# Lattice parameter c, Fermi velocity, volume per atom and density, computed for crystals of space group P3m1 that contain nitrogen

The following table gives lattice parameter c, Fermi velocity, volume per atom and density for 9 crystals of space group P3m1 that contain nitrogen, as calculated by VASP at the rSCAN level.

```
crystal,c (Å),mean Fermi velocity (×10⁵ m/s),volume per atom (Å³),density (g/cm³)
NbRuCN,5.656,3.0,10.8,8.5
NbWCN,5.822,3.9,10.8,11.7
AlMoN2,5.725,2.4,11.1,5.7
HfMoCN,5.746,3.6,11.1,11.2
HfWCN,5.777,3.6,11.1,14.5
AlWN2,5.763,2.4,11.0,9.0
NbCrCN,5.503,2.7,9.8,7.2
NbMoCN,5.784,3.4,10.8,8.3
ZrHfCN,5.789,4.5,12.6,9.7
```

The data show a general tendency for Fermi velocity to increase as density increases. One exception: density is 14.5 g/cm³ for HfWCN and 9.7 g/cm³ for ZrHfCN, while Fermi velocity is 3.6 ×10⁵ m/s for HfWCN and 4.5 ×10⁵ m/s for ZrHfCN, so the Fermi velocity of HfWCN is lower despite its higher density. A further exception is AlWN2, which has the higher density (9.0 g/cm³ against 8.3 g/cm³ for NbMoCN), yet its Fermi velocity is lower than that of NbMoCN (2.4 ×10⁵ m/s against 3.4 ×10⁵ m/s). Series with one element changing down a group: NbCrCN 2.7 ×10⁵ m/s, NbMoCN 3.4 ×10⁵ m/s, NbWCN 3.9 ×10⁵ m/s. Fermi velocity rises monotonically.